Crystals of space group Pmc2_1 compared by mean nearest-neighbour distance and density

Here we collect calculated mean nearest-neighbour distance and density for 10 crystals of space group Pmc2_1. The calculations used MACE-MPA-0 and were run in MACE 0.3.16. Unlike the other columns, the mean atomic mass follows from the chemical formula and needs no calculation.

```
crystal  mean nearest-neighbour distance (Å)  density (g/cm³)  mean atomic mass (u)
SrTaNO2                                2.094            7.694                    63
GaBPN                                  1.805            4.321                    31
MgAlNO                                 1.896            2.975                    20
GaAlAs2                                2.479            4.329                    62
HfWO5                                  1.873            5.841                    63
AlBPN                                  1.803            2.866                    21
CoNiSi2                                2.282            6.084                    43
InBPN                                  1.866            4.901                    43
VCrAs2                                 2.429            6.935                    63
TaNbO5                                 1.875            4.776                    51
```

Looking at the density column, the largest value is 7.694 g/cm³ for SrTaNO2 and the smallest is 2.866 g/cm³ for AlBPN. The mean atomic mass and the density tend to go together in this table: a higher mean atomic mass usually comes with a higher density. GaAlAs2 and CoNiSi2 go against this trend. GaAlAs2 has the higher mean atomic mass of the two (62 u against 43 u), yet its density (4.329 g/cm³) is lower than that of CoNiSi2 (6.084 g/cm³). It may seem surprising that GaAlAs2 is less dense than CoNiSi2 although its atoms are heavier. The explanation is that they take up more room, 23.64 Å³ per atom against 11.86 Å³, and density is the mean atomic mass divided by the volume per atom.